Crystals that contain gallium: transverse speed of sound and mean nearest-neighbour distance

The transverse speed of sound and mean nearest-neighbour distance tabulated here were calculated for 9 crystals that contain gallium. The calculations used PET-OMat-S and were run in UPET.

\begin{tabular}{lrrr}
\hline
crystal & structure & transverse speed of sound (km/s) & mean nearest-neighbour distance (Å) \\
\hline
Sc4Ga3N7 & C2/m & 4.62 & 2.114 \\
Y3Sc4GaN8 & Pm & 4.23 & 2.232 \\
ScGa5N6 & Cm & 4.00 & 1.975 \\
YSc2Ga2InN6 & Cm & 3.55 & 2.197 \\
GaNi9Ge2 & P-3m1 & 3.04 & 2.517 \\
Mn6GaInC2 & Fm-3m & 2.95 & 2.093 \\
AlGa2Sb2P & Imm2 & 2.68 & 2.558 \\
AlGa5Sb2As4 & P1 & 2.66 & 2.520 \\
Ga2IrRu & P4/mmm & 2.61 & 2.619 \\
\hline
\end{tabular}

The transverse speed of sound and the mean nearest-neighbour distance broadly move in opposite directions: entries whose transverse speed of sound is higher mostly have a mean nearest-neighbour distance that is smaller. An exception is Y3Sc4GaN8 compared with Mn6GaInC2: although the transverse speed of sound of Y3Sc4GaN8 is higher (4.23 km/s against 2.95 km/s), its mean nearest-neighbour distance is larger (2.232 Å against 2.093 Å). Another exception is found in Sc4Ga3N7 and ScGa5N6. Although Sc4Ga3N7 has the higher transverse speed of sound, at 4.62 km/s compared with 4.00 km/s, its mean nearest-neighbour distance is larger, being 2.114 Å against 1.975 Å for ScGa5N6.